Worked example: mean nearest-neighbour distance, Poisson's ratio, Debye temperature and minimum direct gap for crystals that contain oxygen

We consider 14 crystals that contain oxygen. For each of them, mean nearest-neighbour distance, Poisson's ratio, Debye temperature and minimum direct gap were calculated with PBEsol, using Quantum ESPRESSO 7.5.

| crystal | structure | mean nearest-neighbour distance (Å) | Poisson's ratio | elastic Debye temperature (K) | minimum direct gap (eV) |
|---|---|---|---|---|---|
| KHgAs3O6 | R3 | 1.886 | 0.3863 | 158.62 | 1.72 |
| BeWO4 | F-43m | 1.641 | 0.3548 | 347.85 | 4.94 |
| ScInO3 | P6_3/mmc | 2.078 | 0.3357 | 481.17 | 2.35 |
| NaO3F | P2_13 | 1.781 | 0.3330 | 288.80 | 2.79 |
| ScGa2InO6 | P-3m1 | 1.979 | 0.3144 | 552.84 | 2.36 |
| NaHO | Pbcm | 1.443 | 0.2987 | 445.32 | 3.36 |
| BaTiO3 | R3m | 2.058 | 0.2941 | 439.85 | 2.66 |
| Rb2MoO4 | spinel | 2.080 | 0.2931 | 266.24 | 4.62 |
| La2O3 | R-3 | 2.374 | 0.2895 | 351.15 | 3.77 |
| TiSiO4 | Pmmm | 1.835 | 0.2664 | 903.27 | 1.25 |
| KLaTi2O6 | P4/mmm | 2.090 | 0.2637 | 657.94 | 2.05 |
| KNbO2 | P6_3/mmc | 2.255 | 0.2373 | 601.43 | 1.51 |
| Ca2MgO3 | P-3m1 | 2.277 | 0.2350 | 692.63 | 4.39 |
| AlHO2 | Pmn2_1 | 1.363 | 0.1692 | 1119.30 | 6.01 |

A tendency appears when we sort by the Poisson's ratio. As the Poisson's ratio becomes higher, the Debye temperature mostly becomes lower. An example against the trend is ScInO3 compared with Rb2MoO4. With 0.3357 against 0.2931, ScInO3 has the higher Poisson's ratio. Its Debye temperature, however, is higher: 481.17 K against 266.24 K. We find the same kind of exception for ScGa2InO6 and La2O3. Here ScGa2InO6 has the higher Poisson's ratio, 0.3144 compared with 0.2895. Its Debye temperature should then follow the tendency. Instead, the Debye temperature of ScGa2InO6 is higher, at 552.84 K compared with 351.15 K for La2O3.